## Table of crystals that contain cobalt with net spin moment per atom and Fermi velocity

Here we collect net spin moment per atom and Fermi velocity of 9 crystals that contain cobalt, each value calculated with LAK using VASP. The structures come from an earlier relaxation with PBEsol, a different method from the one used here.

| crystal | net moment per atom (μB) | mean Fermi velocity (×10⁵ m/s) |
|---|---|---|
| Fe3Co (P4/mmm) | 2.5 | 6.5 |
| FeCo (Cmmm) | 2.3 | 6.0 |
| MnCo3 (Pmmm) | 2.2 | 3.5 |
| FeCoCuPd (Pmmm) | 1.3 | 4.1 |
| CoPt (CsCl type) | 1.2 | 5.0 |
| CoPd (WC type) | 1.1 | 3.6 |
| VCo2 (CdI2 type) | 1.0 | 3.4 |
| AlCo2Mo (Heusler) | 0.7 | 3.0 |
| CoRu2Mo (P-6m2) | 0.6 | 4.0 |

The table shows the net spin moment per atom mostly following the Fermi velocity: higher Fermi velocity, larger net spin moment per atom. Compare CoPt with MnCo3: the Fermi velocity of CoPt is higher (5.0 ×10⁵ m/s against 3.5 ×10⁵ m/s), and still its net spin moment per atom is smaller, at 1.2 μB against 2.2 μB.

Mean net spin moment per atom: 2.0 μB for the 3 crystals that contain iron, 1.1 μB for all others. Among these crystals, Fe3Co shows the largest net spin moment per atom (2.5 μB), while CoRu2Mo shows the smallest (0.6 μB).